The table lists the calculated lattice parameter a and density of 9 crystals of space group I4/mcm that contain fluorine, obtained with PBE in GPAW 26.7.0. The mean atomic mass follows from the formula and is not a calculated result.

\begin{tabular}{lrrr}
\hline
crystal & a (Å) & mean atomic mass (u) & density (g/cm³) \\
\hline
LiHF2 & 4.9444 & 11.49 & 2.4 \\
KInF4 & 5.3979 & 38.32 & 4.2 \\
NaHF2 & 5.2660 & 15.50 & 2.5 \\
CsPbF3 & 6.8546 & 79.42 & 5.7 \\
CsAgF3 & 6.5826 & 59.55 & 5.2 \\
CrCdF4 & 5.4741 & 40.07 & 5.0 \\
NaAuF4 & 5.7972 & 49.33 & 5.5 \\
AlTlF4 & 5.2020 & 51.23 & 5.8 \\
KTlF4 & 5.6428 & 53.25 & 5.3 \\
\hline
\end{tabular}

The crystals with a higher mean atomic mass mostly also have a larger lattice parameter a. AlTlF4 runs against this tendency: its mean atomic mass is higher than that of KInF4 (51.23 u vs. 38.32 u), but its lattice parameter a is smaller (5.2020 Å vs. 5.3979 Å). PBE usually gives volumes slightly larger than measured, and so densities slightly too low.